## Change in volume per atom, substitution energy and distance to the site's neighbours across a set of point defects in crystals that contain palladium

The table below lists the change in volume per atom, substitution energy and distance to the site's neighbours of 9 point defects in crystals that contain palladium, all calculated with SevenNet-l3i5 in SevenNet.

| crystal | crystal structure | defect | change in volume (%) | substitution energy (eV) | mean distance to neighbours (Å) |
|---|---|---|---|---|---|
| Ti3Pd5 | P4/mmm | Sc-doped, cell of 32 atoms | 0.857 | -0.68 | 2.9525 |
| ZnPd6Pb | P4/mmm | Ag-doped, cell of 32 atoms | -1.129 | 0.86 | 2.8503 |
| Pd | fcc | Pt-doped, cell of 27 atoms | -0.037 | -0.14 | 2.7908 |
| PdSe2 | Pa-3 | Sb-doped, cell of 24 atoms | 1.253 | -0.33 | 2.6620 |
| Pd4Pt2Si3 | Amm2 | Au-doped, cell of 36 atoms | 0.831 | 1.33 | 2.5575 |
| NiPdGe | P4/nmm | As-doped, cell of 24 atoms | 0.237 | 0.19 | 2.5374 |
| LiGa2Pd | Heusler | Co-doped, cell of 32 atoms | -1.811 | 0.91 | 2.5343 |
| CePd2Si2 | I4/mmm | Al-doped, −1.6% biaxial strain in the (001) plane, cell of 25 atoms | 0.635 | 0.37 | 2.5035 |
| Sr2PdO3 | Immm | N-doped, cell of 30 atoms | 0.625 | 4.30 | 1.9659 |

Crystals with a higher substitution energy mostly have a smaller distance to the site's neighbours, although this is a tendency rather than a strict rule. The tendency does not hold for Au-doped Pd4Pt2Si3 and Al-doped CePd2Si2. The substitution energy of Au-doped Pd4Pt2Si3 is higher, 1.33 eV against 0.37 eV, but its distance to the site's neighbours, 2.5575 Å, is larger than that of Al-doped CePd2Si2, 2.5035 Å. No crystal in the table exceeds N-doped Sr2PdO3 in substitution energy (4.30 eV), and none falls below Sc-doped Ti3Pd5 (-0.68 eV). These are neutral defects. The energies assume that atoms are exchanged with the pure elements.